**Crystals of space group I-42m, calculated band gaps**

For 12 crystals of space group I-42m, band gaps were calculated with PBE using FLEUR and are tabulated below. Before these calculations, each structure was relaxed with PBEsol. The mean atomic mass requires no calculation, only the formula. These calculations do not show whether all of these crystals can be made. Some exist only on paper.

```
crystal       mean atomic mass (u)  band gap (eV)
La4Mn3FeSi4                  74.05           0.00
CaTi2PbO6                    43.90           1.88
LaAl2BiO6                    49.78           2.61
In4SbAsP2                    89.74           0.00
In4SbAs3                    100.73           0.00
Zn2Al2Pd5Pt7                130.15           0.00
LuYAl2O6                     41.38           3.84
CaLi2GeO4                    23.82           4.35
Mo3P                         79.71           0.00
KLaTi2O6                     36.97           2.01
SrCaTi2O6                    31.94           2.26
ScAl2BiO6                    40.39           2.75
```

The mean band gap is 2.81 eV among the 7 crystals that contain oxygen and 0.00 eV among the others. A larger band gap tends to go with a lower mean atomic mass, with some exceptions. The trend does not hold for LuYAl2O6 and SrCaTi2O6. LuYAl2O6 has the larger band gap, 3.84 eV against 2.26 eV, but its mean atomic mass is higher, 41.38 u against 31.94 u.